Calculated volume per atom, formation energy and density of crystals of space group Im-3m

For 9 crystals of space group Im-3m, the volume per atom, formation energy and density were calculated with PBEsol. The calculations were run in GPAW, and the results are collected in the table.

```
crystal	volume per atom (Å³)	formation energy (eV/atom)	density (g/cm³)
TiMo7	15.258	-0.0905	9.8
K4MgNi3F12	12.789	-2.4157	3.8
Cs4SnPb3F12	21.833	-2.4700	5.7
Ti4Al6Co7	12.947	-0.3726	5.8
In7Pd3	20.857	-0.4162	8.9
Al4Co3Ni	11.472	-0.6107	6.2
TiV3Rh12	13.463	-0.4602	11.1
Y4CdHg3	24.761	-0.5526	9.0
Ta5In3	18.476	0.2860	14.0
```

Crystals with a higher density tend to have a higher formation energy as well. This does not hold for every pair. Y4CdHg3 has a higher density than Ti4Al6Co7 (9.0 g/cm³ against 5.8 g/cm³), but a lower formation energy (−0.5526 eV/atom against −0.3726 eV/atom). Cs4SnPb3F12 and Ti4Al6Co7 are almost alike in density (5.7 g/cm³, 5.8 g/cm³) but clearly apart in formation energy (−2.4700 eV/atom, −0.3726 eV/atom).